SevenNet-l3i5 calculations in SevenNet supplied the volume per atom and density of the 15 crystals of space group Im-3m in the following table. Only the mean atomic mass is not a computed value. It is given by the formula of each crystal.

| crystal | volume per atom (Å³) | mean atomic mass (u) | density (g/cm³) |
|---|---|---|---|
| RuW7 | 16.1 | 173.49 | 17.9 |
| Pd3Sn7 | 23.0 | 115.02 | 8.3 |
| Rh3Ru5 | 14.0 | 101.76 | 12.1 |
| Cu3Ru5 | 13.3 | 87.00 | 10.8 |
| Ni3Ru5 | 12.7 | 85.18 | 11.1 |
| Ti3Ru5 | 14.6 | 81.12 | 9.3 |
| Ga7Pd3 | 17.6 | 80.73 | 7.6 |
| Mg4Ag3Au | 18.4 | 77.22 | 7.0 |
| Ba4ZrHf3O12 | 15.0 | 68.40 | 7.6 |
| Fe7Ru | 11.6 | 61.50 | 8.8 |
| Fe7Co | 11.7 | 56.23 | 8.0 |
| TeS3 | 20.3 | 55.95 | 4.6 |
| Ti3Ni5 | 12.5 | 54.63 | 7.3 |
| Mn3AlNi4 | 12.3 | 53.32 | 7.2 |
| Mg7Pd3 | 20.2 | 48.94 | 4.0 |

The density ranges from 4.0 g/cm³ for Mg7Pd3 to 17.9 g/cm³ for RuW7. The density and the mean atomic mass broadly go together: crystals whose density is higher mostly have a higher mean atomic mass.

The tendency fails for Ni3Ru5 relative to Pd3Sn7: the density is higher for Ni3Ru5 (11.1 g/cm³, as against 8.3 g/cm³), whereas the mean atomic mass is lower (85.18 u, as against 115.02 u). Because the atoms of Pd3Sn7 take up more room than those of Ni3Ru5, at 23.0 Å³ compared with 12.7 Å³, Pd3Sn7 is the less dense of the two in spite of its heavier atoms. Dividing the table by whether the crystals contain ruthenium gives a mean density of 11.7 g/cm³ for the 6 that do and 6.8 g/cm³ for those that do not.